Table of bulk modulus and longitudinal speed of sound for crystals of three elements

We calculated the bulk modulus and longitudinal speed of sound of 10 crystals of three elements with PET-OMat-S, using UPET. The table collects the results.

```
crystal   structure  bulk modulus (GPa)  longitudinal speed of sound (km/s)
NaAuSe       P4/nmm                  37                                 2.5
Cd2TeS          R3m                  41                                 3.4
In2SeS2          C2                  64                                 4.2
Ga8SbP7          Cm                  69                                 5.4
Ni3PtAs8        R-3                 117                                 4.9
Cu4Ag3Pt       Pmm2                 127                                 4.0
YPdC2          Amm2                 131                                 5.6
Fe3RuC4          R3                 200                                 6.9
Co3Ni3Pt        R3m                 207                                 5.5
VMoC2          R-3m                 288                                 8.5
```

Crystals with a higher bulk modulus mostly have a higher longitudinal speed of sound too. Cu4Ag3Pt and Ga8SbP7 go against this. Cu4Ag3Pt has the higher bulk modulus, 127 GPa to 69 GPa, while its longitudinal speed of sound of 4.0 km/s is lower than the 5.4 km/s of Ga8SbP7. The bulk modulus ranges from 37 GPa for NaAuSe up to 288 GPa for VMoC2.